**Calculated density of states near the Fermi level and formation energy of crystals that contain germanium**

The table lists the density of states near the Fermi level and formation energy of 11 crystals that contain germanium, calculated with r2SCAN+rVV10 in VASP. The mean atomic mass is taken from the formulas. It is not an output of the calculations.

| crystal | structure | DOS within 0.2 eV of the Fermi level (states/eV per atom) | mean atomic mass (u) | formation energy (eV/atom) |
|---|---|---|---|---|
| ScNiGe | P-62m | 0.557 | 59 | −0.82 |
| MnGeTe3 | R-3 | 0.368 | 102 | −0.27 |
| Ge5SnC2 | P3m1 | 0.338 | 63 | 1.09 |
| SiGe | NiAs type | 0.337 | 50 | 0.45 |
| HfGeN2 | P4/mmm | 0.327 | 70 | −0.70 |
| SiGe3C2 | P3m1 | 0.260 | 45 | 0.43 |
| Si3GeC4 | Pmm2 | 0.161 | 26 | 0.48 |
| ScCuGe | P-62m | 0.151 | 60 | −0.72 |
| Ge2Sn3C | I-4m2 | 0.102 | 86 | 0.45 |
| Ge3Sn | P3m1 | 0.049 | 84 | 0.07 |
| Si2GeSn2 | Imm2 | 0.040 | 73 | 0.14 |

Knowing the density of states near the Fermi level of a crystal here says little about its mean atomic mass. ScNiGe has the highest density of states near the Fermi level (0.557 states/eV per atom) and Si2GeSn2 the lowest density of states near the Fermi level (0.040 states/eV per atom). For the 4 crystals that contain tin, the mean density of states near the Fermi level comes to 0.132 states/eV per atom. The other crystals average 0.309 states/eV per atom.